## Results for crystals that contain scandium: band gaps

For 12 crystals that contain scandium, the band gaps were calculated with PBE, using CP2K, and are collected in the table. Structural relaxation had been carried out separately, with r2SCAN, prior to these calculations. No calculation is involved in the mean atomic mass, which is fixed by the formula. Calculations of this kind leave open whether all of these crystals can be made, and some of them exist only on paper.

```json
[
  {"crystal": "Sc4ZrHfO10", "structure": "Amm2", "band gap (eV)": 4.5, "mean atomic mass (u)": 38.1},
  {"crystal": "Y3ScZrHfO10", "structure": "Cm", "band gap (eV)": 4.4, "mean atomic mass (u)": 46.3},
  {"crystal": "ScNbO4", "structure": "I4_1/a", "band gap (eV)": 3.4, "mean atomic mass (u)": 33.6},
  {"crystal": "MgSc2HfO6", "structure": "Imm2", "band gap (eV)": 3.0, "mean atomic mass (u)": 38.9},
  {"crystal": "ScPb2SbO6", "structure": "Fm-3m", "band gap (eV)": 2.7, "mean atomic mass (u)": 67.7},
  {"crystal": "ScIn2N3", "structure": "Cmc2_1", "band gap (eV)": 1.6, "mean atomic mass (u)": 52.8},
  {"crystal": "Sr2ScNbO6", "structure": "P4/mmm", "band gap (eV)": 0.8, "mean atomic mass (u)": 40.9},
  {"crystal": "YSc2In2N5", "structure": "I4mm", "band gap (eV)": 0.6, "mean atomic mass (u)": 47.8},
  {"crystal": "YScAlN3", "structure": "Amm2", "band gap (eV)": 0.4, "mean atomic mass (u)": 33.8},
  {"crystal": "ScNiSb", "structure": "half-Heusler", "band gap (eV)": 0.3, "mean atomic mass (u)": 75.1},
  {"crystal": "YSc3Al2N6", "structure": "P3m1", "band gap (eV)": 0.2, "mean atomic mass (u)": 30.1},
  {"crystal": "LiScGe", "structure": "P6_3mc", "band gap (eV)": 0.0, "mean atomic mass (u)": 41.5}
]
```

The band gap is largest for Sc4ZrHfO10 and smallest for LiScGe, with values of 4.5 eV and 0.0 eV respectively. No consistent tendency links the band gap to the mean atomic mass among the listed crystals. The mean band gap is 4.0 eV for the 3 crystals that contain hafnium and 1.1 eV for all others. For ScNbO4 and YScAlN3, the values of mean atomic mass lie close together (33.6 u, 33.8 u), whereas those of band gap do not (3.4 eV, 0.4 eV).